For 10 films that contain cobalt, the table gives density of states near the Fermi level, mean nearest-neighbour distance and net spin moment per atom. The values come from PBEsol calculations run in GPAW.

| crystal | crystal structure | film | DOS within 0.2 eV of the Fermi level (states/eV per atom) | mean nearest-neighbour distance (Å) | net moment per atom (μB) |
|---|---|---|---|---|---|
| CoPt(001) | Pmma | 4.6 Å | 1.195 | 2.553 | 1.3 |
| Co3Ge2(11-20) | P-6m2 | 7.7 Å | 1.095 | 2.331 | 0.5 |
| AlCo2Ir(010) | Immm | 8.2 Å | 1.084 | 2.455 | 0.8 |
| Co2Ir(0001) | – | 12 Å, Ir at the surface | 1.039 | 2.439 | 1.2 |
| Co3W(0001) | P6_3/mmc | 8.1 Å | 0.965 | 2.435 | 0.3 |
| FeCoNi(100) | C2/m | 18.1 Å | 0.902 | 2.448 | 1.6 |
| Co4AgPd(110) | – | 7 Å, Ag at the surface | 0.892 | 2.400 | 1.2 |
| Fe3Co(100) | Pmma | 7.9 Å | 0.814 | 2.406 | 2.4 |
| MnCdCoSi(110) | P4mm | 7.8 Å | 0.676 | 2.420 | 0.8 |
| Al2CoAg(110) | P4/mmm | 8.0 Å | 0.492 | 2.494 | 0.0 |

Across these crystals, knowing the net spin moment per atom says little about the density of states near the Fermi level.